For 11 crystals of three elements, the effective electron mass, minimum direct gap and effective hole mass were computed with LDA, using CP2K. The results are given in the table. We took the structures as relaxed with PBEsol and did not relax them again. Keep in mind that the mean atomic mass is taken from the formula and is not an outcome of the calculations.

| crystal | structure | electron mass (mₑ) | mean atomic mass (u) | minimum direct gap (eV) | hole mass (mₑ) |
|---|---|---|---|---|---|
| Ga3AsP2 | Cc | 0.07 | 58 | 1.143 | 0.151 |
| Sc2AlN3 | Cmc2_1 | 0.48 | 26 | 0.685 | 0.413 |
| Al2CS | R3m | 0.31 | 25 | 1.734 | 0.501 |
| NaAgCl2 | P4/mmm | 0.28 | 50 | 3.079 | 0.630 |
| ScInN2 | R3m | 0.20 | 47 | 1.398 | 0.919 |
| Sc2ZnO4 | spinel | 0.43 | 31 | 2.943 | 0.929 |
| CaMoS4 | I4_1/a | 0.80 | 44 | 0.388 | 1.065 |
| La2SO2 | P-3m1 | 0.70 | 68 | 3.315 | 1.350 |
| AlGaO3 | R3c | 0.33 | 29 | 3.884 | 1.450 |
| SiC3O8 | C2 | 1.67 | 16 | 6.537 | 1.748 |
| CaCO3 | R-3c | 1.78 | 20 | 5.058 | 2.314 |

Crystals with a larger effective electron mass mostly have a larger effective hole mass as well, though this is a tendency and not a strict rule. Sc2AlN3 and ScInN2 go against this trend. Sc2AlN3 has the larger effective electron mass of the two (0.48 mₑ against 0.20 mₑ), yet its effective hole mass (0.413 mₑ) is smaller than that of ScInN2 (0.919 mₑ). Likewise, CaMoS4 has a larger effective electron mass than AlGaO3 (0.80 mₑ and 0.33 mₑ), but its effective hole mass is smaller than that of AlGaO3: 1.065 mₑ for CaMoS4 compared with 1.450 mₑ for AlGaO3. The 3 crystals that contain carbon have a mean effective electron mass of 1.25 mₑ, compared with 0.41 mₑ for the others.